Calculations with PBE+D3, run in CP2K, provide the density and mean nearest-neighbour distance of the 10 crystals that contain selenium below. The calculations do not produce the mean atomic mass. The formula alone determines it.

| crystal | structure | density (g/cm³) | mean nearest-neighbour distance (Å) | mean atomic mass (u) |
|---|---|---|---|---|
| NaBiSe2 | R-3m | 6.0 | 2.9844 | 97.5 |
| MgSe | zinc blende | 3.2 | 2.5824 | 51.6 |
| Bi2Sb2TeSe2S3 | Pm | 6.3 | 2.8160 | 104.3 |
| InSe | zinc blende | 4.6 | 2.8310 | 96.9 |
| Ga2TeSe2 | R-3m | 5.8 | 2.6210 | 85.0 |
| Hg4Te2SeS | Pmm2 | 7.7 | 2.6762 | 146.1 |
| BiSbTe2Se | C2/m | 6.8 | 3.0253 | 133.0 |
| CaCu2SnSe4 | I-4 | 4.8 | 2.5041 | 75.2 |
| AlGaIn2Se6 | P-6m2 | 5.3 | 2.5922 | 80.0 |
| Zn2HgSe3 | Immm | 7.6 | 2.6512 | 94.7 |

No crystal here exceeds Hg4Te2SeS in density (7.7 g/cm³), and none falls below MgSe (3.2 g/cm³). The table shows a tendency for the density to be higher when the mean atomic mass is higher. Against the trend, the density of NaBiSe2 is lower than that of Zn2HgSe3, 6.0 g/cm³ against 7.6 g/cm³, although its mean atomic mass is higher, 97.5 u against 94.7 u. More room per atom makes NaBiSe2 less dense than Zn2HgSe3: the volume per atom is 27.0 Å³ for NaBiSe2 and 20.6 Å³ for Zn2HgSe3, which more than offsets the heavier atoms of NaBiSe2. The 4 crystals that contain tellurium have a mean density of 6.7 g/cm³, the others a mean of 5.2 g/cm³.

The calculations leave open whether all of these crystals can be made, and some of them exist only on paper.